Drude plasma energy and volume per atom in crystals of space group Cmcm

This table covers 11 crystals of space group Cmcm. Its columns give the Drude plasma energy and volume per atom. The numbers come from r2SCAN calculations run in the unnamed plane-wave code. The mean atomic mass is not a calculated result. It follows directly from the chemical formula.

```json
[
  {"crystal": "AlCu2", "Drude plasma energy (eV)": 7.8, "volume per atom (Å³)": 12.314, "mean atomic mass (u)": 51.36},
  {"crystal": "WB", "Drude plasma energy (eV)": 7.5, "volume per atom (Å³)": 10.345, "mean atomic mass (u)": 97.33},
  {"crystal": "Ag2Sn", "Drude plasma energy (eV)": 6.3, "volume per atom (Å³)": 20.128, "mean atomic mass (u)": 111.48},
  {"crystal": "Cu2Pt", "Drude plasma energy (eV)": 5.7, "volume per atom (Å³)": 12.900, "mean atomic mass (u)": 107.39},
  {"crystal": "TaB", "Drude plasma energy (eV)": 5.2, "volume per atom (Å³)": 11.228, "mean atomic mass (u)": 95.88},
  {"crystal": "NbP", "Drude plasma energy (eV)": 4.8, "volume per atom (Å³)": 15.451, "mean atomic mass (u)": 61.94},
  {"crystal": "Rh2W", "Drude plasma energy (eV)": 4.8, "volume per atom (Å³)": 14.273, "mean atomic mass (u)": 129.89},
  {"crystal": "YSi", "Drude plasma energy (eV)": 3.8, "volume per atom (Å³)": 21.727, "mean atomic mass (u)": 58.50},
  {"crystal": "ZrNi", "Drude plasma energy (eV)": 3.7, "volume per atom (Å³)": 16.536, "mean atomic mass (u)": 74.96},
  {"crystal": "KSn", "Drude plasma energy (eV)": 2.5, "volume per atom (Å³)": 40.992, "mean atomic mass (u)": 78.90},
  {"crystal": "BaGe", "Drude plasma energy (eV)": 1.8, "volume per atom (Å³)": 33.094, "mean atomic mass (u)": 104.98}
]
```

Now compare the volume per atom with the Drude plasma energy. Crystals with a larger volume per atom mostly have a lower Drude plasma energy. This is a tendency, not a strict rule. The trend has exceptions, and Ag2Sn and Rh2W are one example. Ag2Sn has a larger volume per atom than Rh2W (20.128 Å³ versus 14.273 Å³). Still, the Drude plasma energy of Ag2Sn is higher (6.3 eV versus 4.8 eV). The Drude plasma energy is highest for AlCu2. Its value is 7.8 eV. The Drude plasma energy is lowest for BaGe. Its value is 1.8 eV.